# Calculated density of states near the Fermi level and work function of films with (311) faces

Each row of the table is one of 10 films with (311) faces, and the columns give its density of states near the Fermi level and work function. The numbers were calculated in GPAW 26.7.0 with PBE.

```
crystal	crystal structure	film	DOS within 0.2 eV of the Fermi level (states/eV per atom)	work function (eV)
Ag(311)	fcc	12.5 Å	0.263	4.257
Au(311)	–	12 Å, Au at the surface	0.301	5.019
Be2B(311)	antifluorite	11.0 Å	0.317	4.855
AlAu4(311)	–	12 Å, Al at the surface	0.343	4.595
LiAl3(311)	Cu3Au type	12.1 Å	0.364	3.975
NiAs2(311)	fluorite	8.8 Å	0.523	4.545
FeAu4(311)	–	12 Å, Fe at the surface	0.775	4.362
CoAu4(311)	–	12 Å, Co at the surface	0.878	5.087
W(311)	bcc	5.8 Å	0.912	4.080
Ni(311)	fcc	9.5 Å	1.677	4.682
```

In this table the density of states near the Fermi level and the work function show no clear relation. Of the crystals listed, CoAu4(311) has the largest work function (5.087 eV) and LiAl3(311) the smallest (3.975 eV).